## Longitudinal speed of sound, maximum zone-centre phonon frequency without LO shift and Debye temperature of crystals of space group Cmmm

For 8 crystals of space group Cmmm, the table gives the longitudinal speed of sound, maximum zone-centre phonon frequency without LO shift and Debye temperature as calculated with PBEsol in VASP.

| crystal | longitudinal speed of sound (km/s) | max. phonon at Γ, no LO shift (cm⁻¹) | elastic Debye temperature (K) |
|---|---|---|---|
| TaAl | 4.993 | 307.77 | 343.2 |
| Al4RuMo | 6.138 | 368.34 | 389.4 |
| Al3Cu5 | 5.770 | 351.23 | 432.8 |
| Al2CoNi | 6.792 | 386.59 | 520.9 |
| VAl | 7.530 | 334.49 | 582.4 |
| Zr3HfN4 | 7.366 | 520.66 | 616.5 |
| Y3TiN4 | 7.988 | 626.71 | 682.2 |
| ZrTi2SiO8 | 9.152 | 817.43 | 772.2 |

The maximum zone-centre phonon frequency without LO shift ranges from 307.77 cm⁻¹ for TaAl to 817.43 cm⁻¹ for ZrTi2SiO8. On the whole, the maximum zone-centre phonon frequency without LO shift is higher where the Debye temperature is higher. One exception is VAl compared with Al4RuMo: a higher Debye temperature (582.4 K against 389.4 K), but a lower maximum zone-centre phonon frequency without LO shift (334.49 cm⁻¹ against 368.34 cm⁻¹).